This step of the workflow collects the density of states near the Fermi level, maximum atomic spin moment and change in volume per atom of 6 point defects in crystals that contain iridium, each calculated with PBEsol using the unnamed plane-wave code.

```json
[
  {"crystal": "Co5Ir5Ru2", "crystal structure": "P3m1", "defect": "16.7% Pt", "DOS within 0.4 eV of the Fermi level (states/eV per atom)": 1.17, "max. spin moment of an atom (μB)": 1.68, "change in volume (%)": 0.650},
  {"crystal": "Mn2CoIrGe2", "crystal structure": "P-6m2", "defect": "Ru-doped, cell of 36 atoms", "DOS within 0.4 eV of the Fermi level (states/eV per atom)": 0.72, "max. spin moment of an atom (μB)": 2.77, "change in volume (%)": -0.483},
  {"crystal": "Ir3W", "crystal structure": "P6_3/mmc", "defect": "Cr-doped, cell of 24 atoms", "DOS within 0.4 eV of the Fermi level (states/eV per atom)": 0.61, "max. spin moment of an atom (μB)": 1.25, "change in volume (%)": -0.916},
  {"crystal": "PtIr6", "crystal structure": "Immm", "defect": "25% Co", "DOS within 0.4 eV of the Fermi level (states/eV per atom)": 1.02, "max. spin moment of an atom (μB)": 1.39, "change in volume (%)": -1.031},
  {"crystal": "CrIr3", "crystal structure": "Cu3Au type", "defect": "Ti-doped, cell of 32 atoms", "DOS within 0.4 eV of the Fermi level (states/eV per atom)": 0.76, "max. spin moment of an atom (μB)": 1.66, "change in volume (%)": 0.564},
  {"crystal": "Co3Ir", "crystal structure": "Cmmm", "defect": "4.17% Zn", "DOS within 0.4 eV of the Fermi level (states/eV per atom)": 1.30, "max. spin moment of an atom (μB)": 1.79, "change in volume (%)": 0.779}
]
```

At 1.30 states/eV per atom, the density of states near the Fermi level of Co3Ir with 4.17% Zn is the highest in this set, while Cr-doped Ir3W has the lowest density of states near the Fermi level, 0.61 states/eV per atom. As a general tendency, the density of states near the Fermi level and the change in volume per atom rise together: crystals whose density of states near the Fermi level is higher usually have a larger change in volume per atom. Ru-doped Mn2CoIrGe2 and PtIr6 with 25% Co are one counterexample. The density of states near the Fermi level of PtIr6 with 25% Co (1.02 states/eV per atom) is higher than that of Ru-doped Mn2CoIrGe2 (0.72 states/eV per atom), but the change in volume per atom of PtIr6 with 25% Co (-1.031 %) is smaller than that of Ru-doped Mn2CoIrGe2 (-0.483 %).